The table below lists the band gap and surface energy of 10 films that contain barium, all of which were calculated with PBE in CP2K 2026.2.

```
crystal	crystal structure	film	band gap (eV)	surface energy (J/m²)
BaHfS3(11-20)	P3m1	8.9 Å	1.853	0.00
BaSrPt2Sb6(110)	Amm2	5.3 Å	0.000	0.19
BaF2(111)	fluorite	14.4 Å	6.137	0.28
BaHgO2(11-20)	R-3m	6.3 Å	1.946	0.38
BaSrF4(11-20)	R-3m	8.6 Å	5.536	0.45
BaSn(001)	Cmcm	9.5 Å	0.000	0.50
BaPtAs(001)	P2_13	6.8 Å	0.000	0.61
BaSb2O6(11-20)	P-31m	10.8 Å	2.040	0.96
BaRu2As2(101)	I4/mmm	7.9 Å	0.000	1.17
BaSiN2(001)	Cmce	7.6 Å	1.640	1.26
```

The surface energy does not follow the band gap in any obvious pattern across this set of crystals. Of all the crystals in the table, BaSiN2(001) has the highest surface energy at 1.26 J/m², while BaHfS3(11-20) has the lowest surface energy at 0.00 J/m².